Table of bulk modulus, band gap and density for crystals that contain selenium

Below are the bulk modulus, band gap and density for 8 crystals that contain selenium. All values come from PBE calculations that I ran in VASP 6.6.1.

```
crystal    structure  bulk modulus (GPa)  band gap (eV)  density (g/cm³)
K4SeS         P4/mmm               17.07           2.17            2.015
KNa3Se2        P-4m2               21.48           1.98            2.468
Mg4TeSe2S       P3m1               43.45           1.58            3.120
Mg4CdSe5         R3m               45.26           1.63            3.654
LaSe       rock salt               69.50           0.00            6.364
Hg3Te2Se        P3m1               36.19           0.00            7.438
Pb2TeSe       P4/mmm               41.94           0.24            7.835
Au2Se3          Fdd2               34.49           0.00            8.562
```

The data show an inverse link between band gap and density, although some crystals may not follow it. One exception is Pb2TeSe: its band gap is larger than that of LaSe (0.24 eV against 0.00 eV), yet its density is higher (7.835 g/cm³ against 6.364 g/cm³).

With PBE, calculated band gaps usually come out below the measured ones. With PBE, volumes usually come out slightly too large and densities correspondingly slightly too low.